This table covers 7 point defects in crystals that contain aluminium. Its columns hold the outward shift of the neighbours and defect formation energy, which we obtain from SevenNet-l3i5 calculations in SevenNet.

```json
[
  {"crystal": "AlGaInAs3", "crystal structure": "P3m1", "defect": "As-on-In antisite, cell of 24 atoms", "mean outward shift of neighbours (Å)": -0.08, "defect formation energy (eV)": 0.865},
  {"crystal": "GaAlN2", "crystal structure": "P3m1", "defect": "Ga vacancy, cell of 35 atoms", "mean outward shift of neighbours (Å)": 0.14, "defect formation energy (eV)": 7.538},
  {"crystal": "Al5GaP6", "crystal structure": "P31m", "defect": "P vacancy (site 1 of 3), cell of 35 atoms", "mean outward shift of neighbours (Å)": 0.14, "defect formation energy (eV)": 3.632},
  {"crystal": "La2Al2I", "crystal structure": "P6_3/mmc", "defect": "I vacancy, cell of 29 atoms", "mean outward shift of neighbours (Å)": 0.04, "defect formation energy (eV)": 2.878},
  {"crystal": "AlGa2As2P", "crystal structure": "Pm", "defect": "As-on-Ga antisite (site 3 of 4), cell of 24 atoms", "mean outward shift of neighbours (Å)": 0.06, "defect formation energy (eV)": 1.299},
  {"crystal": "AlAg", "crystal structure": "R-3m", "defect": "Ag-on-Al antisite, cell of 32 atoms", "mean outward shift of neighbours (Å)": 0.02, "defect formation energy (eV)": -0.256},
  {"crystal": "AlGa3P4", "crystal structure": "P3m1", "defect": "Ga-on-Al antisite, cell of 32 atoms", "mean outward shift of neighbours (Å)": 0.02, "defect formation energy (eV)": 0.459}
]
```

The outward shift of the neighbours and the defect formation energy mostly go up together in this table. The tendency fails for the Ag-on-Al antisite in AlAg against the As-on-In antisite in AlGaInAs3: the outward shift of the neighbours of the Ag-on-Al antisite in AlAg is larger (0.02 Å versus -0.08 Å), and still its defect formation energy is lower (-0.256 eV versus 0.865 eV).

All defects here carry no charge. We compute their energies for atoms exchanged with the pure elements.